Mean nearest-neighbour distance and band gap for a set of films with (010) faces

Listed below are the mean nearest-neighbour distance and band gap of 13 films with (010) faces. All values were obtained from r2SCAN+rVV10 calculations in the unnamed code.

| crystal | crystal structure | film | mean nearest-neighbour distance (Å) | band gap (eV) |
|---|---|---|---|---|
| KCSN(010) | Pbcm | 6.6 Å | 1.6830 | 4.804 |
| Nb2O5(010) | Pmmn | 12.9 Å | 1.8588 | 1.724 |
| TaGaO4(010) | P2/c | 11.2 Å | 1.8935 | 3.707 |
| ScIn2Cu3O6(010) | C2/m | 14.8 Å | 1.8939 | 0.814 |
| AlGa3PN3(010) | Cm | 6.7 Å | 1.9160 | 2.003 |
| Na2GaCoO4(010) | C2/m | 7.3 Å | 1.9855 | 0.635 |
| Mg2ZnO3(010) | Immm | 8.6 Å | 2.0926 | 3.097 |
| HgP4(010) | P2_1/c | 10.4 Å | 2.2585 | 0.687 |
| ZnSnAsP(010) | Cc | 4.1 Å | 2.3841 | 1.176 |
| InAgS2(010) | Pna2_1 | 8.2 Å | 2.4426 | 1.642 |
| Cu4Pd(010) | I4/m | 7.3 Å | 2.5055 | 0.000 |
| NiSn(010) | Pnma | 9.5 Å | 2.5108 | 0.000 |
| Al3Ag(010) | – | 12 Å, Ag at the surface | 2.7272 | 0.000 |

TaGaO4(010) and ScIn2Cu3O6(010) have nearly the same mean nearest-neighbour distance (1.8935 Å and 1.8939 Å) but clearly different values of band gap (3.707 eV and 0.814 eV). Crystals with a larger mean nearest-neighbour distance tend to have a smaller band gap, although not without exception. Compared with Na2GaCoO4(010), InAgS2(010) has a larger mean nearest-neighbour distance (2.4426 Å against 1.9855 Å) and nevertheless a larger band gap (1.642 eV against 0.635 eV). A further exception is Mg2ZnO3(010): its mean nearest-neighbour distance of 2.0926 Å is larger than that of ScIn2Cu3O6(010) (1.8939 Å), yet its band gap of 3.097 eV is larger than that of ScIn2Cu3O6(010) (0.814 eV).